### Films with (001) faces and their ionisation energy, electron affinity and minimum direct gap

Here we look at 9 films with (001) faces. For each one, PBEsol calculations in GPAW gave the ionisation energy, electron affinity and minimum direct gap shown in the table.

| crystal | crystal structure | film | ionisation energy (eV) | electron affinity (eV) | minimum direct gap (eV) |
|---|---|---|---|---|---|
| C(001) | Ia-3 | 6.7 Å, H-capped | 3.6 | 0.99 | 2.578 |
| BaSrSnO4(001) | – | 13 Å, Sr at the surface | 4.6 | 1.95 | 2.655 |
| KSbO2(001) | C2/c | 9.2 Å | 4.5 | 2.53 | 1.976 |
| Ca3Mg2Cl10(001) | – | 10 Å, Mg at the surface | 7.5 | 2.54 | 4.971 |
| SiGe4(001) | C2/m | 8.5 Å, H-capped | 4.8 | 3.50 | 1.452 |
| SiGe2(001) | C2/c | 6.5 Å, H-capped | 4.7 | 3.58 | 1.098 |
| Ge(001) | diamond | 10.0 Å, H-capped | 4.7 | 3.62 | 1.089 |
| Sn2PbSe3(001) | – | 9 Å, Sn at the surface | 4.3 | 4.09 | 0.249 |
| Ta3N5(001) | Cmcm | 5.1 Å | 5.2 | 4.48 | 0.798 |

There is a clear tendency in the table. Crystals whose minimum direct gap is larger usually have an electron affinity that is smaller. An exception is Ca3Mg2Cl10(001): its minimum direct gap is larger than that of C(001) (4.971 eV against 2.578 eV), yet its electron affinity is larger (2.54 eV against 0.99 eV). Ta3N5(001) has the largest electron affinity, 4.48 eV, and C(001) the smallest, 0.99 eV.